**Point defects in crystals that contain copper: change in volume per atom and distance to the site's neighbours**

Here are calculated values for 15 point defects in crystals that contain copper, covering change in volume per atom and distance to the site's neighbours, obtained with PET-OMAD-S using UPET.

```json
[
  {"crystal": "Y2Ga8Cu", "crystal structure": "P4/mmm", "defect": "Al-doped, cell of 33 atoms", "change in volume (%)": 0.042, "mean distance to neighbours (Å)": 2.9814},
  {"crystal": "CuAg5Sn2", "crystal structure": "Pm", "defect": "5% Au, +0.8% biaxial strain in the (001) plane", "change in volume (%)": 0.033, "mean distance to neighbours (Å)": 2.9182},
  {"crystal": "Al5CuW2", "crystal structure": "P4/mmm", "defect": "In-doped, cell of 32 atoms", "change in volume (%)": 1.313, "mean distance to neighbours (Å)": 2.8007},
  {"crystal": "CuAu5Sn6", "crystal structure": "P-3m1", "defect": "6.67% Zn", "change in volume (%)": -0.235, "mean distance to neighbours (Å)": 2.7804},
  {"crystal": "Al2CuAg", "crystal structure": "R3m", "defect": "25% Au", "change in volume (%)": 2.283, "mean distance to neighbours (Å)": 2.7789},
  {"crystal": "CuIrMo6", "crystal structure": "P4/mmm", "defect": "4.17% W", "change in volume (%)": 0.013, "mean distance to neighbours (Å)": 2.7674},
  {"crystal": "Al2CuIr", "crystal structure": "Pmmm", "defect": "12.5% Si, −3% biaxial strain in the (100) plane", "change in volume (%)": 0.129, "mean distance to neighbours (Å)": 2.7160},
  {"crystal": "Cu3AsS4", "crystal structure": "Pmn2_1", "defect": "I-doped, cell of 32 atoms", "change in volume (%)": 3.353, "mean distance to neighbours (Å)": 2.6797},
  {"crystal": "TiAl4Cu", "crystal structure": "I4/mmm", "defect": "Si-doped, cell of 24 atoms", "change in volume (%)": -1.075, "mean distance to neighbours (Å)": 2.6266},
  {"crystal": "Al4Cu15", "crystal structure": "P4/mmm", "defect": "12.5% Zn", "change in volume (%)": -0.168, "mean distance to neighbours (Å)": 2.5633},
  {"crystal": "Cu2Pt", "crystal structure": "Immm", "defect": "20% Ni", "change in volume (%)": -2.355, "mean distance to neighbours (Å)": 2.5591},
  {"crystal": "SrCu2O3", "crystal structure": "Pmmn", "defect": "Lu-doped, cell of 48 atoms", "change in volume (%)": -1.401, "mean distance to neighbours (Å)": 2.4537},
  {"crystal": "MgCu2O3", "crystal structure": "Pmmn", "defect": "16.7% F", "change in volume (%)": 3.842, "mean distance to neighbours (Å)": 2.2546},
  {"crystal": "CuO", "crystal structure": "P4_2/mmc", "defect": "As-doped, cell of 32 atoms", "change in volume (%)": 4.351, "mean distance to neighbours (Å)": 2.2497},
  {"crystal": "Cu2HgGeS4", "crystal structure": "Pmn2_1", "defect": "Si-doped, cell of 32 atoms", "change in volume (%)": -0.883, "mean distance to neighbours (Å)": 2.1593}
]
```

As-doped CuO has the largest change in volume per atom in the table at 4.351 %, while Cu2Pt with 20% Ni has the smallest at −2.355 %. The change in volume per atom does not follow the distance to the site's neighbours in any clear way in this set.